Mean nearest-neighbour distance, formation energy and Young's modulus in a set of crystals of space group Pm-3m

For 13 crystals of space group Pm-3m, the mean nearest-neighbour distance, formation energy and Young's modulus were obtained from PET-OMat-S calculations carried out with UPET, and the results are collected in the following table.

| crystal | mean nearest-neighbour distance (Å) | formation energy (eV/atom) | Young's modulus (GPa) |
|---|---|---|---|
| Cr4C3N | 2.0439 | -0.007 | 318.48 |
| MgNi3C | 2.0624 | -0.164 | 179.48 |
| Fe3HgC | 2.1103 | 0.192 | 173.84 |
| Sc3TiN4 | 2.2215 | -1.905 | 389.30 |
| Pd4C | 2.2322 | 0.223 | 115.27 |
| Ta4PC3 | 2.3246 | -0.303 | 299.85 |
| Ti3CoSi8 | 2.3427 | -0.136 | 97.26 |
| Fe14CoPd | 2.4611 | 0.009 | 198.42 |
| ZnCd3N | 2.5111 | 0.477 | 28.59 |
| Ti8Mn4Be3Os | 2.5790 | -0.296 | 171.03 |
| Nb15In | 2.8506 | 0.007 | 54.80 |
| Cd3PbSe4 | 2.9379 | -0.467 | 68.50 |
| Ag3SbTe4 | 2.9912 | 0.056 | 41.19 |

As a rule, those crystals whose mean nearest-neighbour distance is larger have a Young's modulus that is lower. Not every crystal fits. Ta4PC3 has a larger mean nearest-neighbour distance than Fe3HgC (2.3246 Å against 2.1103 Å), but a higher Young's modulus (299.85 GPa against 173.84 GPa). The extremes of the Young's modulus in this set are Sc3TiN4, at 389.30 GPa, and ZnCd3N, at 28.59 GPa, the former being the highest and the latter the lowest.